Using VASP with PBEsol, I calculated the band gap and density of 11 crystals that contain lutetium, and these are the values.

```
crystal,structure,band gap (eV),density (g/cm³)
Cs3LuBr6,Fm-3m,4.054,3.98
LuYGa2O6,Imm2,3.691,7.58
LuScAs2O8,I-4m2,3.603,5.67
La2LuScO6,R3,3.495,6.19
CsLuSn2O6,I-42m,0.826,7.96
Lu2HfB6,R-3m,0.000,10.47
LuPtBi,P4/nmm,0.000,12.76
LuMnHg2,P4/mmm,0.000,13.06
LuCo4P2,P4_2/mnm,0.000,9.46
LuVO3,cubic perovskite,0.000,8.68
LuRh3C,Pm-3m,0.000,12.06
```

The density ranges from 3.98 g/cm³ for Cs3LuBr6 to 13.06 g/cm³ for LuMnHg2. Most crystals with a larger band gap have a lower density.

Compared with LuScAs2O8, LuYGa2O6 has a larger band gap (3.691 eV against 3.603 eV) and still a density that is higher (7.58 g/cm³ against 5.67 g/cm³). The 5 crystals that contain oxygen have a mean density of 7.22 g/cm³, the others one of 10.30 g/cm³.

I expect the PBEsol band gaps to be somewhat small, since they are usually below measured ones.